Here we summarize SevenNet-l3i5 calculations in SevenNet of the outward shift of the neighbours, defect formation energy and maximum shift of a host atom for 10 point defects in crystals that contain germanium.

```
crystal,crystal structure,defect,mean outward shift of neighbours (Å),defect formation energy (eV),max. shift of a host atom (Å)
ZrHfGe2O8,I-4,"Hf-on-Ge antisite (site 1 of 2), cell of 24 atoms",0.2,-5.1,0.18
SiGeSn2,R3m,"Sn-on-Ge antisite, cell of 28 atoms",0.1,0.3,0.14
Si4GeSn,Imm2,"Si vacancy (next to 2 Si and 2 Sn), cell of 29 atoms",-0.5,1.0,1.78
Co2SiGe,P2_1,"Co-on-Si antisite (next to 7 Co, 3 Ge and 3 Si), cell of 32 atoms",0.0,1.3,0.22
Si3Ge2,R-3m,"Ge vacancy (site 2 of 2), cell of 29 atoms",-0.3,2.5,0.36
GeSe2,–,"Ge vacancy, sheet, cell of 35 atoms",0.1,2.8,0.13
Ge2N2O,Cmc2_1,"O vacancy, cell of 29 atoms",-0.3,3.3,0.33
Si5GeN8,I-4,"N vacancy (next to 1 Ge and 2 Si), cell of 27 atoms",-0.1,3.5,0.37
Ge3N4,P6_3/m,"Ge vacancy, cell of 27 atoms",0.1,8.9,0.12
SiGeO4,Cmmm,"Ge vacancy, +2% biaxial strain in the (001) plane, cell of 23 atoms",0.1,10.7,0.12
```

Of all the crystals listed, the Hf-on-Ge antisite in ZrHfGe2O8 has the largest outward shift of the neighbours (0.2 Å) and the Si vacancy in Si4GeSn the smallest (−0.5 Å). In general, crystals with a larger maximum shift of a host atom have a smaller outward shift of the neighbours, although the relation is only approximate. The trend does not hold for the Hf-on-Ge antisite in ZrHfGe2O8 and the Ge vacancy in Ge3N4. With 0.18 Å against 0.12 Å, the Hf-on-Ge antisite in ZrHfGe2O8 has the larger maximum shift of a host atom, and still its outward shift of the neighbours, at 0.2 Å, is larger than that of the Ge vacancy in Ge3N4, at 0.1 Å.